# Lattice parameter a and band gap in crystals with the rock-salt structure

Below are lattice parameter a and band gap for 13 crystals with the rock-salt structure. All values come from PBE+D3(BJ) calculations run in Quantum ESPRESSO 7.5.

| crystal | a (Å) | band gap (eV) |
|---|---|---|
| KI | 7.003 | 4.0 |
| CsI | 7.699 | 4.0 |
| RbI | 7.321 | 3.9 |
| NaI | 6.365 | 3.8 |
| SrS | 5.983 | 2.4 |
| BaS | 6.371 | 2.2 |
| BaSe | 6.592 | 1.9 |
| MgTe | 5.877 | 0.4 |
| LuN | 4.696 | 0.2 |
| CdTe | 6.027 | 0.0 |
| HgO | 4.889 | 0.0 |
| GeC | 4.343 | 0.0 |
| BiSb | 6.299 | 0.0 |

- Most crystals with a larger lattice parameter a also have a larger band gap, with some exceptions.
- The trend does not always hold. BiSb has a larger lattice parameter a than MgTe (6.299 Å against 5.877 Å), yet its band gap is smaller: 0.0 eV compared with 0.4 eV.
- A further case is CdTe against LuN. Although CdTe has the larger lattice parameter a (6.027 Å versus 4.696 Å), its band gap is smaller, at 0.0 eV compared with 0.2 eV for LuN.
- CsI and GeC mark the two ends of the range in lattice parameter a, with 7.699 Å and 4.343 Å.